### Results for films with (010) faces: ionisation energy and band gap

For 12 films with (010) faces, the ionisation energy and band gap given here were obtained from calculations with HSE06, performed in VASP. The atomic positions and cell shapes were taken from earlier relaxations carried out with PBE.

| crystal | crystal structure | film | ionisation energy (eV) | band gap (eV) |
|---|---|---|---|---|
| YSc2N3(010) | Immm | 9.4 Å | 3.89 | 1.183 |
| Na2S(010) | Pnma | 6.5 Å | 4.76 | 2.681 |
| GaIn2Sb3(010) | Imm2 | 20.7 Å | 4.80 | 0.660 |
| SnPbTeS(010) | Cm | 8.8 Å | 4.89 | 1.467 |
| SiGe2C3(010) | Cm | 9.6 Å | 4.94 | 0.493 |
| ScAlGaN3(010) | Imm2 | 8.8 Å | 5.11 | 3.189 |
| MgMnS2(010) | Cm | 3.6 Å | 5.50 | 2.303 |
| BiSeI(010) | Pnma | 6.3 Å | 6.07 | 2.133 |
| TiSiO4(010) | Cmmm | 15.9 Å | 8.59 | 2.407 |
| HfTiO4(010) | P2/c | 11.2 Å | 8.75 | 4.848 |
| GeSnO4(010) | Cmmm | 6.6 Å | 8.90 | 2.686 |
| TiO2(010) | Pbca | 4.6 Å | 9.18 | 4.924 |

Among the crystals in the table, TiO2(010) has the highest ionisation energy, at 9.18 eV, and YSc2N3(010) has the lowest ionisation energy, at 3.89 eV. In general, the ionisation energy tends to be higher where the band gap is larger. A counterexample is provided by Na2S(010) and SiGe2C3(010). With a band gap of 2.681 eV, Na2S(010) exceeds the 0.493 eV of SiGe2C3(010) in this respect, yet its ionisation energy is lower: 4.76 eV, as opposed to 4.94 eV for SiGe2C3(010). A further exception is found for ScAlGaN3(010) and TiSiO4(010): ScAlGaN3(010) has the larger band gap of the two (3.189 eV against 2.407 eV), yet its ionisation energy of 5.11 eV is lower than that of TiSiO4(010) (8.59 eV).